The outward shift of the neighbours and maximum shift of a host atom of 13 point defects in crystals that contain tellurium, calculated at the PBE+D3(BJ) level with VASP, are listed in the table.

\begin{tabular}{lrrrr}
\hline
crystal & crystal structure & defect & mean outward shift of neighbours (Å) & max. shift of a host atom (Å) \\
\hline
Mo2Te2SeS & P3m1 & Se-on-Te antisite (site 1 of 2), cell of 24 atoms & -0.03 & 0.04 \\
Bi2SbTe3 & P3m1 & Sb-on-Bi antisite (site 4 of 4), cell of 36 atoms & -0.06 & 0.06 \\
NbWTeS3 & P3m1 & W-on-Nb antisite, cell of 24 atoms & -0.05 & 0.09 \\
Sb6Te5Se4 & Cm & Te-on-Se antisite (site 2 of 4), cell of 30 atoms & 0.09 & 0.14 \\
Mo2TeS3 & P3m1 & Mo vacancy (next to 3 S and 3 Te), cell of 23 atoms & -0.07 & 0.14 \\
WMoTe2S2 & P3m1 & Mo vacancy, cell of 23 atoms & -0.06 & 0.15 \\
Hf3Ti2Te4Se6 & P3m1 & Hf vacancy (site 2 of 3), cell of 44 atoms & -0.06 & 0.22 \\
TaNbTe2Se2 & P-6m2 & Te vacancy, cell of 23 atoms & -0.24 & 0.29 \\
Sb3AsTe3Se3 & Cm & Se vacancy (next to 3 As and 3 Sb), cell of 29 atoms & -0.05 & 0.31 \\
In4TeSe2S & R3m & Te vacancy, cell of 31 atoms & -0.34 & 0.36 \\
BiTeCl & P6\_3mc & Te vacancy, +1.6\% biaxial strain in the (0001) plane, cell of 23 atoms & -0.23 & 0.40 \\
P4Te3 & R-3m & P vacancy (6-fold site), cell of 27 atoms & -0.08 & 0.58 \\
Ga2In2TeSeS2 & P31m & S-on-In antisite (next to 1 In, 1 Se and 2 Te), cell of 24 atoms & -0.08 & 1.07 \\
\hline
\end{tabular}

In most cases, the maximum shift of a host atom is smaller where the outward shift of the neighbours is larger. This tendency is not followed by the Se vacancy in Sb3AsTe3Se3 and the Mo vacancy in Mo2TeS3. Although the outward shift of the neighbours of the Se vacancy in Sb3AsTe3Se3 is larger (-0.05 Å against -0.07 Å), its maximum shift of a host atom of 0.31 Å is larger than the 0.14 Å of the Mo vacancy in Mo2TeS3. The largest maximum shift of a host atom is found for the S-on-In antisite in Ga2In2TeSeS2 (1.07 Å), the smallest for the Se-on-Te antisite in Mo2Te2SeS (0.04 Å).